### Point defects in crystals that contain nitrogen and their distance to the site's neighbours and change in volume per atom

This table collects distance to the site's neighbours and change in volume per atom for 15 point defects in crystals that contain nitrogen, each calculated with PBE+D3(BJ) in CP2K.

| crystal | crystal structure | defect | mean distance to neighbours (Å) | change in volume (%) |
|---|---|---|---|---|
| Al3Ga3P2N4 | Cm | 16.7% C | 1.9556 | -3.427 |
| Sr2NCl | R-3m | 25% O | 2.6360 | -1.796 |
| CuC2S2N2 | P-1 | 25% B | 1.2961 | -0.552 |
| Al2Ga2PN3 | P3m1 | S-doped, cell of 32 atoms | 2.3097 | 0.124 |
| ZnGeN2 | P3m1 | 25% Al | 1.9053 | 0.265 |
| Si2Ge3SnN8 | Pm | 11.1% Al | 1.8879 | 0.370 |
| AlBAsN | Cm | 11.1% Sn, −1.5% biaxial strain in the (10-10) plane | 2.2089 | 0.816 |
| Al4PN3 | P3m1 | 16.7% C | 1.9366 | 0.854 |
| Ge3N4 | I-43d | C-doped, cell of 28 atoms | 1.9103 | 0.989 |
| SiGeN2O | Cm | S-doped, cell of 30 atoms | 2.2734 | 2.770 |
| AlBN2 | P3m1 | 25% C, −1% biaxial strain in the (0001) plane | 1.8114 | 2.942 |
| Si3N4 | P6_3/m | S-doped, cell of 42 atoms | 2.1209 | 2.995 |
| B4AsN3 | Pmm2 | Zn-doped, cell of 32 atoms | 1.9111 | 3.824 |
| NaNO3 | R-3c | 25% Ge | 1.7154 | 4.355 |
| Ga2AsN | P-4m2 | Sb-doped, cell of 32 atoms | 2.6553 | 5.689 |

The change in volume per atom is largest for Sb-doped Ga2AsN and smallest for Al3Ga3P2N4 with 16.7% C, at 5.689 % and -3.427 % respectively. In this table, change in volume per atom and distance to the site's neighbours show no clear relation. For the 3 entries that contain phosphorus, the mean change in volume per atom comes to -0.816 %, while the rest come to 1.889 %.